# Crystals that contain oxygen: Debye temperature and longitudinal speed of sound

We calculate the Debye temperature and longitudinal speed of sound of 8 crystals that contain oxygen. We use MACE-MPA-0 and run the calculations in MACE. The table below shows the results.

| crystal | structure | elastic Debye temperature (K) | longitudinal speed of sound (km/s) |
|---|---|---|---|
| Si3SnO8 | Immm | 866.6 | 9.5 |
| Ti3SnO8 | C222 | 499.5 | 7.4 |
| MgHfO3 | Cmce | 464.6 | 5.7 |
| LaYTaNbO8 | P2 | 420.3 | 5.8 |
| HfZn4SnO8 | F-43m | 390.4 | 5.5 |
| SnO2 | Fd-3m | 387.4 | 4.9 |
| BaSnO3 | R-3 | 304.1 | 4.6 |
| Zr3HfTe2S2O4 | P1 | 293.1 | 4.8 |

Si3SnO8 has the highest longitudinal speed of sound in the table, at 9.5 km/s. BaSnO3 has the lowest, at 4.6 km/s. The longitudinal speed of sound and the Debye temperature tend to rise together. A higher longitudinal speed of sound usually goes with a higher Debye temperature. MgHfO3 has a longitudinal speed of sound of 5.7 km/s and a Debye temperature of 464.6 K. LaYTaNbO8 has a higher longitudinal speed of sound, 5.8 km/s. Its Debye temperature, 420.3 K, is nonetheless lower. This pair goes against the trend.